Table of formation energy and density for crystals of space group Imm2 that contain phosphorus

For 10 crystals of space group Imm2 that contain phosphorus, we calculated the formation energy and density with PBE, using VASP, and gathered the results in the table. Mean atomic masses need no calculations of this kind, since the formula fixes them.

| crystal | formation energy (eV/atom) | density (g/cm³) | mean atomic mass (u) |
|---|---|---|---|
| Ga3SbPN | −0.03 | 5.196 | 62.65 |
| GaIn2AsP2 | −0.26 | 4.734 | 72.71 |
| Al2InP3 | −0.49 | 3.218 | 43.62 |
| Na4P3Br3 | −0.79 | 1.787 | 42.46 |
| In7Sb4P3 | −0.13 | 5.141 | 98.84 |
| Zn3Ge3P4F4 | −0.72 | 3.794 | 43.85 |
| Ga7Sb4P3 | −0.20 | 4.908 | 76.29 |
| Al3SbPN | −0.35 | 3.604 | 41.28 |
| Al3As2P | −0.53 | 3.206 | 43.63 |
| In3SbPN | 0.12 | 5.585 | 85.20 |

The density generally follows the formation energy. Crystals with a higher formation energy mostly show a higher density, even if not all of them do. The trend does not hold for Al2InP3 and Zn3Ge3P4F4. With −0.49 eV/atom against −0.72 eV/atom, Al2InP3 is the one whose formation energy is higher, but its density is lower (3.218 g/cm³ against 3.794 g/cm³). Of all the crystals here, In3SbPN has the highest formation energy (0.12 eV/atom) and Na4P3Br3 the lowest (−0.79 eV/atom). In Al3SbPN −0.35 eV/atom, Ga3SbPN −0.03 eV/atom, In3SbPN 0.12 eV/atom, one element moves down its group while the rest stay the same, and each step raises the formation energy.